## Calculated Fermi velocity, volume per atom, maximum atomic spin moment and density of states near the Fermi level of crystals of three elements

The following table contains the Fermi velocity, volume per atom, maximum atomic spin moment and density of states near the Fermi level of 7 crystals of three elements. These values were obtained by calculation with PBE, run in VASP.

| crystal | structure | mean Fermi velocity (×10⁵ m/s) | volume per atom (Å³) | max. spin moment of an atom (μB) | DOS within 0.2 eV of the Fermi level (states/eV per atom) |
|---|---|---|---|---|---|
| TmLuIn2 | Heusler | 1.5 | 26.3 | 1.2 | 2.5 |
| NiCuPt | half-Heusler | 1.8 | 15.0 | 0.7 | 1.5 |
| TiAl2Rh | I4/mmm | 2.2 | 14.8 | 0.9 | 0.9 |
| Fe2CoNi | Imm2 | 2.5 | 11.3 | 2.5 | 1.0 |
| CoNi2Pt | C2/m | 2.5 | 12.3 | 1.8 | 1.3 |
| CoNiGe2 | Pmm2 | 3.3 | 13.1 | 0.4 | 0.5 |
| MnNi2Si | Heusler | 4.0 | 11.5 | 3.3 | 0.7 |

The table showed a tendency for the Fermi velocity to be lower in crystals where the density of states near the Fermi level was higher. This tendency did not hold for CoNi2Pt and TiAl2Rh. Although CoNi2Pt had the higher density of states near the Fermi level (1.3 states/eV per atom against 0.9 states/eV per atom), its Fermi velocity of 2.5 ×10⁵ m/s was higher than the 2.2 ×10⁵ m/s of TiAl2Rh. Of the crystals in the table, TmLuIn2 had the highest density of states near the Fermi level, at 2.5 states/eV per atom, and CoNiGe2 the lowest, at 0.5 states/eV per atom.